## A table of mean nearest-neighbour distance, refractive index at 589 nm, extinction coefficient at 589 nm and refractive index at 193 nm for crystals of space group I-42d

What follows is a table of 10 crystals of space group I-42d with their mean nearest-neighbour distance, refractive index at 589 nm, extinction coefficient at 589 nm and refractive index at 193 nm, each value calculated with PBEsol in VASP.

| crystal | mean nearest-neighbour distance (Å) | refractive index at 589 nm | extinction coefficient at 589 nm | refractive index at 193 nm |
|---|---|---|---|---|
| ScAgS2 | 2.454 | 3.386 | 0.1 | 1.8 |
| GeSnP2 | 2.447 | 3.558 | 3.2 | 1.0 |
| ScCuS2 | 2.329 | 4.025 | 0.9 | 1.8 |
| GaCuSe2 | 2.397 | 3.167 | 1.4 | 2.1 |
| CuInS2 | 2.334 | 2.955 | 1.1 | 2.1 |
| SiSnAs2 | 2.499 | 3.998 | 3.9 | 0.9 |
| CuAsN2 | 1.890 | 3.098 | 1.3 | 2.3 |
| Zn2GeO4 | 1.823 | 2.195 | 0.2 | 2.1 |
| Zn2SiO4 | 1.737 | 1.923 | 0.0 | 2.1 |
| CdSiAs2 | 2.435 | 4.663 | 1.6 | 1.2 |

The refractive index at 193 nm tends to move opposite to the mean nearest-neighbour distance, in the sense that crystals whose mean nearest-neighbour distance is larger mostly have a lower refractive index at 193 nm. An example that does not follow the pattern is GaCuSe2, whose mean nearest-neighbour distance of 2.397 Å exceeds the 2.329 Å of ScCuS2, while the refractive index at 193 nm of GaCuSe2 (2.1) is higher than that of ScCuS2 (1.8).

A similar mean nearest-neighbour distance does not guarantee a similar refractive index at 193 nm: ScAgS2 and CdSiAs2 have mean nearest-neighbour distances of 2.454 Å and 2.435 Å but refractive indices at 193 nm of 1.8 and 1.2. The largest mean nearest-neighbour distance belongs to SiSnAs2 and the smallest mean nearest-neighbour distance belongs to Zn2SiO4, with values of 2.499 Å and 1.737 Å.